**Computed electron affinity and mean nearest-neighbour distance of sheets that contain molybdenum**

The table lists the electron affinity and mean nearest-neighbour distance of 10 sheets that contain molybdenum, calculated with optB88-vdW in CP2K 2026.2.

| crystal | form | electron affinity (eV) | mean nearest-neighbour distance (Å) |
|---|---|---|---|
| MoO3 | 2 layers | 6.981 | 1.775 |
| WMoO4 | single layer | 5.780 | 2.029 |
| MoO2 | single layer | 6.275 | 2.047 |
| WMoBr4O4 | single layer | 6.213 | 2.063 |
| WMoS4 | single layer | 4.378 | 2.418 |
| MoS2 | 2 layers | 4.529 | 2.432 |
| Mo2SeS3 | 2 layers | 4.216 | 2.451 |
| WMoSe4 | 2 layers | 4.050 | 2.560 |
| MoTe2 | 3 layers | 3.407 | 2.775 |
| WMoTe4 | single layer | 3.897 | 2.786 |

Mean nearest-neighbour distance and electron affinity mostly run opposite: a larger mean nearest-neighbour distance usually means a smaller electron affinity. MoO2 and WMoO4 go against this. MoO2 has the larger mean nearest-neighbour distance (2.047 Å against 2.029 Å), yet its electron affinity is larger: 6.275 eV against 5.780 eV. The largest mean nearest-neighbour distance belongs to WMoTe4, at 2.786 Å. The smallest belongs to MoO3, at 1.775 Å.